For 7 crystals that contain copper, the formation energy, mean nearest-neighbour distance and density were calculated with PBEsol in the unnamed code, and the results are collected in the table.

<table>
<tr><th>crystal</th><th>formation energy (eV/atom)</th><th>mean nearest-neighbour distance (Å)</th><th>density (g/cm³)</th></tr>
<tr><td>CdCuGe2P4 (I-4)</td><td>-0.05</td><td>2.3066</td><td>4.6</td></tr>
<tr><td>SrCuSb (P6_3/mmc)</td><td>-0.71</td><td>2.8455</td><td>6.0</td></tr>
<tr><td>La2CdCu (P4/mmm)</td><td>-0.19</td><td>3.1620</td><td>7.3</td></tr>
<tr><td>ZnCu7 (P2/m)</td><td>-0.03</td><td>2.5213</td><td>9.2</td></tr>
<tr><td>Ni3Cu3Sn2 (Pm)</td><td>-0.12</td><td>2.5586</td><td>9.6</td></tr>
<tr><td>CuPdSn (I4/mmm)</td><td>-0.30</td><td>2.6368</td><td>9.8</td></tr>
<tr><td>CuIr (CsCl type)</td><td>0.32</td><td>2.5442</td><td>16.8</td></tr>
</table>

The mean nearest-neighbour distance and the formation energy broadly move in opposite directions: where the mean nearest-neighbour distance is larger, the formation energy is mostly lower. One counterexample is CuIr, whose mean nearest-neighbour distance of 2.5442 Å is larger than that of CdCuGe2P4 (2.3066 Å), although its formation energy, 0.32 eV/atom, is higher than the -0.05 eV/atom of CdCuGe2P4. Among these crystals, the formation energy is highest for CuIr and lowest for SrCuSb, at 0.32 eV/atom and -0.71 eV/atom respectively.